### Computed densities of states at the Fermi level for crystals that contain tantalum

We calculated the densities of states at the Fermi level of 15 crystals that contain tantalum with LDA, using SIESTA, and list them in the following table. The structures had been relaxed with PBEsol before these calculations. Unlike the calculated columns, the mean atomic mass comes from the formula.

| crystal | DOS at the Fermi level (states/eV per atom) | mean atomic mass (u) |
|---|---|---|
| ScTaRu2 (Heusler) | 0.11 | 107.01 |
| TaCo2 (cubic Laves) | 1.74 | 99.61 |
| HfTaC2 (R-3m) | 0.28 | 95.87 |
| TaNbSe8 (P422) | 0.26 | 90.56 |
| Ta2CrC2 (R-3m) | 0.61 | 87.58 |
| Ta2VC2 (R-3m) | 0.34 | 87.37 |
| HfTaPb2O6 (Fm-3m) | 0.44 | 86.98 |
| TiTa2C2 (R-3m) | 0.23 | 86.76 |
| TaSnPb2O6 (Fm-3m) | 0.32 | 81.01 |
| ZrTaPb2O6 (Fm-3m) | 0.42 | 78.26 |
| TaNbC2 (R-3m) | 0.34 | 74.47 |
| ZrTaC2 (R-3m) | 0.29 | 74.05 |
| TiTaPb2O6 (Fm-3m) | 0.27 | 73.92 |
| BaSrTa2O6 (P4/mmm) | 0.23 | 68.28 |
| TiTaC2 (R-3m) | 0.30 | 63.21 |

The density of states at the Fermi level is highest for TaCo2, at 1.74 states/eV per atom, and lowest for ScTaRu2, at 0.11 states/eV per atom. Within these crystals, the mean atomic mass gives little guide to the density of states at the Fermi level. In the series TiTaPb2O6 0.27 states/eV per atom, ZrTaPb2O6 0.42 states/eV per atom, HfTaPb2O6 0.44 states/eV per atom, one element moves down its group, and the density of states at the Fermi level increases with every step.